## Outward shift of the neighbours and maximum shift of a host atom in phosphorus vacancies

The table below lists the outward shift of the neighbours and maximum shift of a host atom of 11 phosphorus vacancies, all calculated with MACE-MPA-0 in MACE.

| crystal | crystal structure | defect | mean outward shift of neighbours (Å) | max. shift of a host atom (Å) |
|---|---|---|---|---|
| GaInSbP | P3m1 | P vacancy, cell of 35 atoms | −0.49 | 2.53 |
| GaInP2 | P3m1 | P vacancy (next to 3 Ga and 1 In), cell of 35 atoms | −0.27 | 0.94 |
| AlGa5As3P3 | Cm | P vacancy (site 2 of 3), cell of 35 atoms | −0.37 | 0.81 |
| In2AsP | Cm | P vacancy (site 2 of 3), cell of 23 atoms | −0.32 | 0.68 |
| MgCdPCl | I2_12_12_1 | P vacancy, cell of 31 atoms | −0.05 | 0.55 |
| Al2In3P5 | Imm2 | P vacancy (site 1 of 3), cell of 29 atoms | −0.29 | 0.51 |
| GaB4P5 | Cm | P vacancy (site 1 of 5), cell of 29 atoms | 0.38 | 0.43 |
| Al2Ga3InP6 | P3m1 | P vacancy (site 3 of 6), cell of 35 atoms | −0.29 | 0.39 |
| BaPd2AsP | P4/mmm | P vacancy, cell of 29 atoms | −0.07 | 0.14 |
| TiP | P6_3/mmc | P vacancy (site 2 of 2), cell of 31 atoms | 0.02 | 0.05 |
| Li6PBrO5 | F-43m | P vacancy, cell of 51 atoms | −0.02 | 0.04 |

Among the crystals in the table, the P vacancy in GaB4P5 has the largest outward shift of the neighbours, at 0.38 Å, and the P vacancy in GaInSbP the smallest, at −0.49 Å. In general, the maximum shift of a host atom is smaller where the outward shift of the neighbours is larger, with some exceptions. A case that does not fit is that of the P vacancy in MgCdPCl and the P vacancy in Al2Ga3InP6. The outward shift of the neighbours is −0.05 Å for the P vacancy in MgCdPCl and −0.29 Å for the P vacancy in Al2Ga3InP6, and the maximum shift of a host atom is 0.55 Å and 0.39 Å, so the crystal with the larger outward shift of the neighbours here has the larger maximum shift of a host atom. The 5 crystals that contain indium have a mean outward shift of the neighbours of −0.33 Å, compared with −0.02 Å for the others.